The change in volume per atom and substitution energy of 18 point defects in crystals that contain tin are given in the table below. None of these values is measured: each was calculated with SevenNet-l3i5+D3(BJ) in SevenNet.

| crystal | crystal structure | defect | change in volume (%) | substitution energy (eV) |
|---|---|---|---|---|
| ZrSnO4 | P-3m1 | Cl-doped, cell of 24 atoms | 8.82 | 1.65 |
| SnSiO4 | Cmmm | F-doped, cell of 24 atoms | 5.60 | -0.19 |
| MgScGaSnN4 | Pm | Si-doped, cell of 32 atoms | 3.86 | 3.57 |
| SnSeS | P3m1 | Br-doped, cell of 27 atoms | 3.07 | -0.69 |
| MoSnS4 | P-6m2 | Bi-doped, cell of 24 atoms | 2.04 | 1.23 |
| Sn2SeS3 | R-3m | Bi-doped, cell of 24 atoms | 1.81 | 1.21 |
| GeSn3O8 | Immm | Sb-doped, cell of 24 atoms | 1.51 | 1.30 |
| NbCoSn | I-4m2 | Pt-doped, −1.5% biaxial strain in the (001) plane, cell of 24 atoms | 1.49 | -0.40 |
| Ba2ZrSnO6 | P4/mmm | In-doped, cell of 40 atoms | 0.99 | 1.72 |
| Li2CdSnS4 | Pmn2_1 | As-doped, cell of 32 atoms | 0.97 | 2.10 |
| PtSn2S6 | P-3m1 | As-doped, cell of 36 atoms | 0.90 | 0.31 |
| Sn4Se3S5 | Pm | Cl-doped, cell of 24 atoms | 0.22 | -1.09 |
| ZnSn3O4 | Pmm2 | F-doped, cell of 32 atoms | 0.15 | -0.55 |
| Sr2HfSnO6 | I4/m | Sb-doped, cell of 40 atoms | 0.10 | 1.50 |
| GeSnSe3S | P3m1 | Bi-doped, −1.6% biaxial strain in the (0001) plane, cell of 24 atoms | -0.42 | 0.89 |
| CdSnP2 | I-42d | Ag-doped, cell of 32 atoms | -0.75 | 0.88 |
| SnSe2 | CdI2 type | Ge-doped, cell of 27 atoms | -1.13 | 0.69 |
| Sn4Se5S3 | Pm | P-doped, cell of 24 atoms | -1.47 | 1.52 |

Cl-doped ZrSnO4 comes out with the largest change in volume per atom in the table, 8.82 %, whilst P-doped Sn4Se5S3 has the smallest change in volume per atom, -1.47 %. I could not find a clear connection between the substitution energy and the change in volume per atom in these results.

The defect energies are for neutral defects, with atoms exchanged with the pure elements.